Computed density and band gap for crystals that contain gallium

The 6 crystals that contain gallium in the table below were calculated with PBEsol+SOC in VASP, and for each we give the density and band gap.

| crystal | density (g/cm³) | band gap (eV) |
|---|---|---|
| LiGa2Ru (Heusler) | 7.658 | 0.0 |
| GaPd (CsCl type) | 10.159 | 0.0 |
| GaTe (rock salt) | 6.684 | 0.0 |
| GaAs (zinc blende) | 5.299 | 0.3 |
| Ga3AlAs4 (P-43m) | 4.889 | 0.6 |
| AlGa3P4 (P-43m) | 3.703 | 1.4 |

GaPd has the highest density in the table, at 10.159 g/cm³, and AlGa3P4 has the lowest density, at 3.703 g/cm³. The band gap and the density largely run against each other here: a larger band gap usually comes with a lower density.